# Calculation of band gaps for crystals of space group R3 that contain tin

The table lists the band gaps of 10 crystals of space group R3 that contain tin, as calculated at the PBE level with CP2K. The geometries used were obtained from a preceding relaxation with PBEsol. The mean atomic mass is not a result of the calculations but follows directly from the chemical formula. Such calculations leave open whether all of these crystals can be produced, and some of them exist only on paper.

| crystal | band gap (eV) | mean atomic mass (u) |
|---|---|---|
| NaLiMoSnO6 | 2.325 | 34.06 |
| Zn2SiSnO6 | 2.096 | 37.35 |
| MgZnSn2O6 | 1.960 | 42.31 |
| Ge3Sn3N8 | 0.804 | 49.01 |
| GaAgSn2O6 | 0.000 | 51.10 |
| HfZn2SnO6 | 2.741 | 52.40 |
| Li2WSnSe6 | 0.155 | 79.03 |
| Sn3TeSe3S2 | 0.365 | 87.20 |
| Fe3RuSn4 | 0.000 | 92.93 |
| Li2WSnTe6 | 0.000 | 108.20 |

Averaged over the 3 crystals that contain zinc, the band gap is 2.266 eV. For the remaining crystals, the average is 0.521 eV. A higher mean atomic mass is, in most cases, accompanied by a smaller band gap. Not every pair fits. For HfZn2SnO6 the mean atomic mass is 52.40 u and the band gap is 2.741 eV. For MgZnSn2O6 they are 42.31 u and 1.960 eV. The band gap of HfZn2SnO6 is larger, although its mean atomic mass is higher.